For this report I calculated the mean nearest-neighbour distance and electron affinity of 13 films that contain gallium with PBEsol, using GPAW, and the results are collected in the table.

```
crystal            crystal structure    film  mean nearest-neighbour distance (Å)  electron affinity (eV)
Al2GaSb2As(100)                 Imm2   6.4 Å                                 2.52                     4.9
GaInSe2(100)                  Pmn2_1   7.9 Å                                 2.54                     4.7
Ga2InSb2As(11-20)               P3m1   6.5 Å                                 2.58                     4.7
AlGaSbAs(11-20)                 P3m1   6.3 Å                                 2.50                     4.6
AgGaS2(110)                    I-42d  12.0 Å                                 2.32                     4.5
Ga2BSb2As(100)                  Imm2   7.9 Å                                 2.27                     4.4
LiGaTe2(11-20)                   R3m   6.5 Å                                 2.56                     4.4
Ga2Te3(11-20)                   R-3m   4.1 Å                                 2.62                     4.3
GaAs(110)                zinc blende  16.3 Å                                 2.45                     4.1
GaBi(110)                zinc blende   9.0 Å                                 2.73                     4.0
GaP(11-20)                  wurtzite   7.8 Å                                 2.34                     3.9
GaSb(11-20)                 wurtzite  10.8 Å                                 2.63                     3.9
GaCuSe2(110)                   I-42d   4.0 Å                                 2.35                     3.7
```

As far as this table shows, the mean nearest-neighbour distance does not follow the electron affinity in any obvious way. For the 5 crystals that contain arsenic, I got a mean electron affinity of 4.5 eV, compared with 4.2 eV for all other crystals in the table. Of all the crystals in the table, Al2GaSb2As(100) has the largest electron affinity (4.9 eV) and GaCuSe2(110) the smallest (3.7 eV).